Crystals of three elements and their calculated density, formation energy and volume per atom

What you see in the table are the density, formation energy and volume per atom of 9 crystals of three elements, calculated with SevenNet-0 using SevenNet 0.13.0. Unlike the other columns, the mean atomic mass is fixed by the formula alone.

```
crystal    structure  density (g/cm³)  mean atomic mass (u)  formation energy (eV/atom)  volume per atom (Å³)
Nb2AlC          R-3m            6.291                    56                     -0.5543                 14.83
Ag4BC3         P-6m2            6.851                    60                      0.5497                 14.49
SrZnO2          Cmcm            5.360                    46                     -2.1120                 14.33
Nb3Al5Co4         Pm            6.345                    54                     -0.3488                 14.16
HfGeO3          Amm2            7.077                    60                     -2.4735                 14.04
SrHfO3          Imma            7.494                    63                     -3.4289                 13.92
ZrTiN2          R-3m            6.325                    42                     -1.7062                 10.97
YGa7N8          Cmmm            6.880                    43                     -0.2748                 10.39
NaLi7O4           Cm            2.038                    11                     -1.7178                  9.20
```

If you scan the density column, the top value belongs to SrHfO3 with 7.494 g/cm³ and the bottom value to NaLi7O4 with 2.038 g/cm³. If you sort by mean atomic mass, the density tends to climb along with it. It is a tendency, not a strict rule.

Nb2AlC and YGa7N8 go against the trend. Nb2AlC has the higher mean atomic mass of the two (56 u versus 43 u), but its density of 6.291 g/cm³ is lower than the 6.880 g/cm³ we get for YGa7N8. The volume per atom of Nb2AlC is 14.83 Å³, against 10.39 Å³ for YGa7N8. That is why Nb2AlC is less dense even though its atoms are heavier, since density is mean atomic mass divided by volume per atom.